**Calculated lattice parameter a, density and formation energy of crystals of space group R-3m that contain iodine**

Below are 10 crystals of space group R-3m that contain iodine. Their lattice parameter a, density and formation energy were calculated with PET-MAD-S 1.6. The program was UPET 0.3.1. The mean atomic mass is not a result of the calculations. It follows from the formula.

\begin{tabular}{lrrrr}
\hline
crystal & a (Å) & density (g/cm³) & mean atomic mass (u) & formation energy (eV/atom) \\
\hline
Hg2AsI & 4.23 & 9.027 & 150.8 & -0.018 \\
Zn2AsI & 3.94 & 6.185 & 83.1 & -0.223 \\
Cd2AsI & 4.19 & 6.578 & 106.7 & -0.361 \\
Cs2Rb2PI & 6.08 & 3.033 & 99.1 & -0.818 \\
Na3AuI4 & 4.49 & 5.055 & 96.7 & -1.153 \\
Na3CuI4 & 4.36 & 4.407 & 80.0 & -1.200 \\
Sr2IN & 4.02 & 4.852 & 79.0 & -1.396 \\
SrMgI4 & 5.95 & 4.396 & 103.3 & -1.510 \\
Ca2AsI & 4.39 & 3.766 & 70.5 & -1.708 \\
KNaI2 & 4.74 & 3.422 & 79.0 & -1.718 \\
\hline
\end{tabular}

Cs2Rb2PI has the largest lattice parameter a, with 6.08 Å. Zn2AsI has the smallest, with 3.94 Å. The lattice parameter a and the density tend to move in opposite directions. There may be exceptions. The tendency does not hold for Hg2AsI and Zn2AsI. The lattice parameter a of Hg2AsI is 4.23 Å, that of Zn2AsI is 3.94 Å. The density of Hg2AsI is 9.027 g/cm³, that of Zn2AsI is 6.185 g/cm³, so it is higher for Hg2AsI. Averaged over the 4 crystals that contain arsenic, the lattice parameter a is 4.19 Å. Averaged over the others, it is 4.94 Å. The lattice parameter a rises steadily in the series Zn2AsI 3.94 Å, Cd2AsI 4.19 Å, Hg2AsI 4.23 Å. Here one element is replaced by heavier members of its group. Hg2AsI (4.23 Å) and Cd2AsI (4.19 Å) are close in lattice parameter a. In density they are far apart, at 9.027 g/cm³ and 6.578 g/cm³.